Table of maximum zone-centre phonon frequency without LO shift, band gap and minimum optical phonon frequency for crystals that contain fluorine

This section records the maximum zone-centre phonon frequency without LO shift, band gap and minimum optical phonon frequency calculated for 10 crystals that contain fluorine. All values came from PBE calculations carried out in ABINIT 10.8.3.

| crystal | max. phonon at Γ, no LO shift (cm⁻¹) | band gap (eV) | min. optical phonon at Γ (cm⁻¹) |
|---|---|---|---|
| CaF2 (fluorite) | 307 | 7.19 | 229.8 |
| CdF2 (fluorite) | 285 | 2.89 | 194.7 |
| PbF2 (fluorite) | 239 | 4.43 | 97.1 |
| InF3 (R-3c) | 564 | 3.97 | 95.6 |
| K2SiF6 (Fm-3m) | 696 | 7.24 | 27.6 |
| HfNF (half-Heusler) | 524 | 3.93 | 230.1 |
| HgF2 (fluorite) | 222 | 0.95 | 165.3 |
| ZrNF (half-Heusler) | 503 | 3.18 | 234.0 |
| GaF3 (R-3c) | 615 | 4.64 | 123.1 |
| Tl2SiF6 (Fm-3m) | 677 | 5.02 | 34.0 |

The largest band gap in the table was that of K2SiF6 (7.24 eV), and the smallest was that of HgF2 (0.95 eV). The band gap and the maximum zone-centre phonon frequency without LO shift generally rose together: a larger band gap mostly went with a higher maximum zone-centre phonon frequency without LO shift. This tendency did not hold for CaF2 and InF3. Although CaF2 had the larger band gap (7.19 eV against 3.97 eV), its maximum zone-centre phonon frequency without LO shift of 307 cm⁻¹ was lower than the 564 cm⁻¹ of InF3. The tendency was likewise broken by PbF2 relative to ZrNF. With 4.43 eV, the band gap of PbF2 was larger than the 3.18 eV of ZrNF, whereas the maximum zone-centre phonon frequency without LO shift of PbF2 was lower, at 239 cm⁻¹ compared with 503 cm⁻¹. For CaF2 and K2SiF6, the band gap was close (7.19 eV and 7.24 eV), whereas the maximum zone-centre phonon frequency without LO shift was not: 307 cm⁻¹ for CaF2 and 696 cm⁻¹ for K2SiF6.